# Results for crystals of space group P-42m: minimum direct gaps

The calculations used HSE06 as implemented in VASP 6.6.1. They were carried out for 10 crystals of space group P-42m. The table gives the resulting minimum direct gaps. Before these calculations, all structures were relaxed with PBE. The mean atomic mass was taken from the formula. The calculations do not affect it.

| crystal | minimum direct gap (eV) | mean atomic mass (u) |
|---|---|---|
| GaInB2N4 | 3.06 | 32.77 |
| Al2GaInN4 | 2.97 | 36.82 |
| YAl2InN4 | 3.01 | 39.21 |
| Sc2GaInN4 | 3.14 | 41.31 |
| Si14GePb | 0.59 | 42.06 |
| Zr2HfTiS8 | 1.58 | 55.44 |
| Li2MgI4 | 4.66 | 77.97 |
| CaLi2I4 | 5.10 | 80.22 |
| Zr2HfTiSe8 | 1.02 | 86.71 |
| Li2HgI4 | 2.61 | 103.15 |

Sorting the crystals by minimum direct gap does not put them in any clear order of mean atomic mass. The mean minimum direct gap is 4.12 eV for the 3 crystals that contain iodine. For the rest it is 2.20 eV.